### Calculated energy above the bulk, density of states near the Fermi level and mean nearest-neighbour distance: sheets that contain selenium

The table lists energy above the bulk, density of states near the Fermi level and mean nearest-neighbour distance for 8 sheets that contain selenium, calculated with PBE+D3(BJ) in GPAW 26.7.0.

| crystal | form | energy above the bulk (J/m²) | DOS within 0.2 eV of the Fermi level (states/eV per atom) | mean nearest-neighbour distance (Å) |
|---|---|---|---|---|
| VSbSe4 | 2 layers | 0.50 | 0.5 | 2.52 |
| ZrSnSe4 | 2 layers | 0.41 | 0.2 | 2.69 |
| HgSiSeC | single layer | 0.44 | 0.4 | 2.07 |
| ZrHfVSe6 | 2 layers | 0.42 | 0.5 | 2.68 |
| YNbSe4 | single layer | 0.49 | 0.2 | 2.63 |
| HfTaSe4 | 2 layers | 0.56 | 0.4 | 2.62 |
| NiSe | 2 layers | 0.87 | 1.2 | 2.35 |
| Hf3SnSe8 | 2 layers | 0.41 | 0.1 | 2.68 |

ZrSnSe4 has the largest mean nearest-neighbour distance in the table (2.69 Å), HgSiSeC the smallest (2.07 Å). Crystals with a higher energy above the bulk mostly have a smaller mean nearest-neighbour distance. The tendency does not hold for HfTaSe4 and HgSiSeC. Although the energy above the bulk of HfTaSe4 (0.56 J/m²) is higher than that of HgSiSeC (0.44 J/m²), its mean nearest-neighbour distance (2.62 Å) is larger than that of HgSiSeC (2.07 Å).